The table lists the minimum direct gap and ionisation energy of 8 films that contain gallium, calculated with rev-vdW-DF2 in VASP. Prior to these calculations, each structure was relaxed using PBEsol.

| crystal | crystal structure | film | minimum direct gap (eV) | ionisation energy (eV) |
|---|---|---|---|---|
| Y2ScGaN4(010) | Cm | 8.1 Å | 0.6 | 3.69 |
| AlGa2As3(100) | Imm2 | 10.1 Å | 1.2 | 5.21 |
| GaP(110) | – | 10 Å, P at the surface | 1.7 | 5.47 |
| LuGaO3(001) | C2/m | 17.9 Å | 1.7 | 6.58 |
| GaAs(110) | zinc blende | 4.0 Å | 1.7 | 5.33 |
| Sc2GaN3(10-10) | P-3m1 | 5.4 Å | 2.1 | 5.44 |
| GaAlN2(11-20) | P3m1 | 9.4 Å | 2.3 | 6.05 |
| Ga2O3(0001) | R-3c | 13.5 Å | 2.8 | 7.16 |

As the ionisation energy rises, the minimum direct gap mostly rises too, though not in every case. Despite an ionisation energy of 6.58 eV, higher than the 5.44 eV of Sc2GaN3(10-10), LuGaO3(001) has a minimum direct gap of 1.7 eV, which is smaller than the 2.1 eV of Sc2GaN3(10-10).